### Density, bulk modulus, mean nearest-neighbour distance and Poisson's ratio of crystals that contain aluminium, calculated values

For 8 crystals that contain aluminium, the density, bulk modulus, mean nearest-neighbour distance and Poisson's ratio listed here were obtained from calculations with MACE-MPA-0, carried out in MACE 0.3.16.

```
crystal      structure  density (g/cm³)  bulk modulus (GPa)  mean nearest-neighbour distance (Å)  Poisson's ratio
Al8CoNi4Cu        P2/m            5.104              140.82                                2.437             0.26
AlGaInN3            Cc            5.608              162.22                                1.951             0.27
La3Ti2AlO9      P4/mmm            6.321              202.00                                2.092             0.30
Al3In2As3P2       Imm2            4.076               75.13                                2.453             0.31
AlInCu2O4         P2/m            5.630              138.88                                1.910             0.33
MgAlGa3CdS8        R3m            3.733               79.24                                2.455             0.34
AlCd2Cu5        I4/mmm            8.239              106.03                                2.589             0.34
Al3InSb3N          R3m            4.821               63.49                                2.271             0.38
```

The values of Poisson's ratio lie between 0.26, found for Al8CoNi4Cu, and 0.38, found for Al3InSb3N. As a rule, the Poisson's ratio and the bulk modulus move in opposite directions in this table, although individual crystals may depart from this. The tendency does not hold for La3Ti2AlO9 and Al8CoNi4Cu. With a Poisson's ratio of 0.30, La3Ti2AlO9 lies above Al8CoNi4Cu at 0.26, yet the bulk modulus of La3Ti2AlO9 is higher, with 202.00 GPa against 140.82 GPa.